Worked example: effective hole mass and density for crystals of space group R3

The effective hole mass and density of 10 crystals of space group R3 are given below. These values come from calculations with LDA in CP2K.

```
crystal	hole mass (mₑ)	density (g/cm³)
Cd2BiSbO6	2.093	8.01
Sc2SnPbO6	2.601	6.79
MgZnGe2O6	2.078	5.74
YBiI6	1.198	5.52
ScAlGa2O6	2.038	5.27
Al3InO6	2.253	5.24
Si5Ge2SnC4	0.419	4.51
ZrSi5Ge2C4	0.457	4.34
Si13Sn	0.220	2.82
Si13C	0.311	2.51
```

There is a general trend between the effective hole mass and the density. It is not strict, but a larger effective hole mass mostly means a higher density. An example against the trend is Al3InO6 compared with MgZnGe2O6. With 2.253 mₑ against 2.078 mₑ, Al3InO6 has the larger effective hole mass. Its density, however, is lower: 5.24 g/cm³ against 5.74 g/cm³. Look at the column for the density. Its largest entry, 8.01 g/cm³, is that of Cd2BiSbO6. Its smallest entry, 2.51 g/cm³, is that of Si13C. We now average the density over two groups. For the 4 crystals that contain silicon, the mean is 3.54 g/cm³. For all others it is 6.09 g/cm³. Compare Cd2BiSbO6 and MgZnGe2O6. Their effective hole masses are nearly equal, 2.093 mₑ and 2.078 mₑ. Their densities differ clearly, 8.01 g/cm³ against 5.74 g/cm³.